**Calculated maximum gap near the Fermi level and distance to the site's neighbours of yttrium-doped crystals that contain oxygen**

I calculated the maximum gap near the Fermi level and distance to the site's neighbours of 13 yttrium-doped crystals that contain oxygen with PBEsol, using the unnamed plane-wave code, and the values are collected below.

```
crystal   crystal structure                     defect  max. gap near the Fermi level (eV)  mean distance to neighbours (Å)
CaSO4                  Cmcm  Y-doped, cell of 48 atoms                               5.966                           2.4537
BaCaW2O8                I-4  Y-doped, cell of 48 atoms                               3.728                           2.4107
ThSiO4             I4_1/amd  Y-doped, cell of 48 atoms                               5.037                           2.3718
CaSc2O4                Cmcm  Y-doped, cell of 42 atoms                               2.636                           2.3241
La2O3                  Ia-3  Y-doped, cell of 40 atoms                               3.344                           2.3096
LaCO                   C2/m  Y-doped, cell of 24 atoms                               2.845                           2.2953
Bi2SeO2              I4/mmm  Y-doped, cell of 25 atoms                               0.844                           2.2595
MgO2                   Pa-3  Y-doped, cell of 48 atoms                               2.834                           2.2392
CuScO2             P6_3/mmc  Y-doped, cell of 32 atoms                               2.275                           2.2211
Sr2GeO4                Ama2  Y-doped, cell of 28 atoms                               2.136                           2.1976
MoO3                 P2_1/c  Y-doped, cell of 32 atoms                               1.315                           2.1887
MgZnO2               Pmc2_1  Y-doped, cell of 32 atoms                               1.967                           2.1397
SrTiO3     cubic perovskite  Y-doped, cell of 40 atoms                               1.875                           2.1127
```

Y-doped CaSO4 has the largest maximum gap near the Fermi level in the table (5.966 eV), and Y-doped Bi2SeO2 has the smallest maximum gap near the Fermi level (0.844 eV). As a tendency, I see a larger maximum gap near the Fermi level in the crystals whose distance to the site's neighbours is larger. An exception to this tendency: Y-doped Bi2SeO2 has a distance to the site's neighbours of 2.2595 Å, above the 2.1976 Å of Y-doped Sr2GeO4, but its maximum gap near the Fermi level (0.844 eV) is smaller than that of Y-doped Sr2GeO4 (2.136 eV). Y-doped CaSc2O4 likewise does not follow the tendency when compared with Y-doped LaCO. Its distance to the site's neighbours is larger (2.3241 Å versus 2.2953 Å), but its maximum gap near the Fermi level is smaller (2.636 eV versus 2.845 eV). Split by whether they contain calcium, the crystals give mean maximum gaps near the Fermi level of 4.110 eV (the 3 that do) and 2.447 eV (the rest).